The table below lists the volume per atom and density of 11 crystals of space group P3m1, as calculated with SevenNet-l3i5+D3(BJ) in SevenNet 0.13.0. The mean atomic mass in the table is not a calculated result but follows from the chemical formula.

```
crystal   volume per atom (Å³)  density (g/cm³)  mean atomic mass (u)
MgZn2O3                  12.07              4.7                  33.8
CsRbSnF6                 18.60              4.5                  50.1
W2Se3S                   19.27              9.1                 106.1
Mo4Se7S                  19.68              6.8                  80.7
Mo2TeSe3                 21.02              7.3                  92.7
Ti3SiO8                  22.63              1.8                  25.0
MgCdSe2                  27.36              4.5                  73.7
Cd3Se2S                  27.59              5.3                  87.9
ZnPb2I6                  37.46              6.1                 137.9
CdPb2I6                  39.45              6.0                 143.1
HgPb2I6                  39.60              6.4                 152.9
```

Of the crystals listed, HgPb2I6 has the largest volume per atom, 39.60 Å³, and MgZn2O3 has the smallest volume per atom, 12.07 Å³. In general, the mean atomic mass is higher where the volume per atom is larger. Compare MgCdSe2 and W2Se3S: the volume per atom is larger for MgCdSe2 (27.36 Å³ against 19.27 Å³), whereas the mean atomic mass of MgCdSe2 is lower (73.7 u against 106.1 u). This does not follow the tendency. For the subset of 3 crystals that contain lead, the average volume per atom amounts to 38.84 Å³, whereas the other crystals average 21.03 Å³. A steady increase of the volume per atom is observed on going down the group in ZnPb2I6 37.46 Å³, CdPb2I6 39.45 Å³, HgPb2I6 39.60 Å³.